# Calculated effective electron mass and volume per atom of crystals of space group C2/m

For 13 crystals of space group C2/m, the effective electron mass and volume per atom were calculated with PBE in the unnamed plane-wave code. The results are given in the following table.

| crystal | electron mass (mₑ) | volume per atom (Å³) |
|---|---|---|
| Zn6CdO7 | 0.152 | 10.66 |
| ScGaInN3 | 0.209 | 11.45 |
| Na2AgBi3S6 | 0.244 | 23.84 |
| NaLi2Bi3S6 | 0.261 | 22.72 |
| Sc3Al2N5 | 0.344 | 10.39 |
| Sc3Ga2N5 | 0.488 | 10.89 |
| InAg3Bi2O6 | 0.503 | 17.65 |
| LaInCu2O4 | 0.520 | 16.38 |
| KScHf2O6 | 0.549 | 16.10 |
| KLaHf2O6 | 0.563 | 19.17 |
| Sc3In2N5 | 0.567 | 12.12 |
| NaAuO2 | 0.691 | 14.18 |
| KHf2BiO6 | 1.376 | 18.60 |

The largest effective electron mass in the table belongs to KHf2BiO6 (1.376 mₑ). The smallest belongs to Zn6CdO7 (0.152 mₑ). No clear relation between volume per atom and effective electron mass is apparent in this table. Separating the 3 crystals that contain potassium from the rest gives mean effective electron masses of 0.829 mₑ and 0.398 mₑ, respectively.